This memo reports the change in volume per atom and substitution energy of 8 point defects in crystals that contain copper. All values were calculated with MACE-MPA-0 using MACE.

| crystal | crystal structure | defect | change in volume (%) | substitution energy (eV) |
|---|---|---|---|---|
| Al4CuRu | P4/nmm | Mn-doped, cell of 24 atoms | 0.392 | 1.49 |
| Zn2AlCuSe4 | I-42m | Cd-doped, cell of 32 atoms | 2.377 | 1.02 |
| MgCu2Sn | P6_3/mmc | Pb-doped, cell of 24 atoms | 1.371 | 0.73 |
| InCuF4 | C2/m | Sn-doped, cell of 30 atoms | 3.569 | 0.06 |
| Al5Cu | Cmmm | Au-doped, cell of 36 atoms | 0.998 | −0.40 |
| LiCuPd2 | Heusler | In-doped, cell of 32 atoms | 0.901 | −0.48 |
| CuSn | NiAs type | Ni-doped, cell of 32 atoms | −0.670 | −0.50 |
| CuBiSeO | P4/nmm | Cl-doped, cell of 32 atoms | 2.518 | −0.71 |

Comparing change in volume per atom with substitution energy across the table does not reveal a consistent trend. The 3 crystals that contain aluminium have a mean substitution energy of 0.70 eV, compared with −0.18 eV for the remaining crystals. The substitution energy ranges from −0.71 eV for Cl-doped CuBiSeO to 1.49 eV for Mn-doped Al4CuRu.